# Crystals of three elements and their formation energy, volume per atom and net spin moment per atom

We ran PBE+U calculations in VASP 6.6.1 on 8 crystals of three elements, and what you see in the table are the resulting formation energy, volume per atom and net spin moment per atom. You get the mean atomic mass straight from the formula, so it isn't a calculated result.

| crystal | formation energy (eV/atom) | volume per atom (Å³) | net moment per atom (μB) | mean atomic mass (u) |
|---|---|---|---|---|
| Mg3Mn2O6 (R-3c) | -2.356 | 10.6 | 0.2 | 25.3 |
| K3CrF7 (P4/mbm) | -2.961 | 16.7 | 0.2 | 27.5 |
| K4Cr2O5 (C2/c) | -1.804 | 19.2 | 0.0 | 30.9 |
| MnAg3F6 (R-3) | -1.826 | 15.9 | 0.4 | 49.3 |
| Mn2Re2O7 (I4_1/amd) | -1.892 | 12.1 | 0.0 | 54.0 |
| Gd2Si3Ge (Pnma) | -0.475 | 20.8 | 0.0 | 78.6 |
| GdMgSn (Pnma) | -0.556 | 26.1 | 2.6 | 100.1 |
| NaGdTe2 (Fd-3m) | -1.521 | 32.5 | 1.8 | 108.9 |

If you sort by formation energy, you'll see that the mean atomic mass mostly goes up along with it, so a higher formation energy tends to come with a higher mean atomic mass. Against the trend, K4Cr2O5 has a higher formation energy than Mn2Re2O7, -1.804 eV/atom against -1.892 eV/atom, and a mean atomic mass that is lower, 30.9 u against 54.0 u. The formation energy spans from -2.961 eV/atom for K3CrF7 up to -0.475 eV/atom for Gd2Si3Ge.